Table of band gaps for crystals of space group I-42d that contain selenium

Calculated values (r2SCAN+rVV10, VASP 6.6.1) of the band gaps for 6 crystals of space group I-42d that contain selenium follow. The crystal structures were relaxed beforehand with PBEsol. The formula alone determines the mean atomic mass given in the table.

```
crystal  band gap (eV)  mean atomic mass (u)
GaCuSe2          0.553                 72.80
MgCdSe2          2.106                 73.66
InAgSe2          0.295                 95.16
LiInSe2          2.116                 69.93
KInSe2           1.845                 77.97
SnSe2            1.408                 92.22
```

- Band gap ranges from 0.295 eV for InAgSe2 to 2.116 eV for LiInSe2.
- Mean atomic mass and band gap tend to move in opposite directions in this table.
- An exception: KInSe2, with mean atomic mass 77.97 u, has a band gap of 1.845 eV, while GaCuSe2, with mean atomic mass 72.80 u, has 0.553 eV. So KInSe2 has the higher mean atomic mass, but its band gap is larger.
- The mean atomic mass hardly separates GaCuSe2 (72.80 u) from MgCdSe2 (73.66 u). Their band gap does: 0.553 eV against 2.106 eV.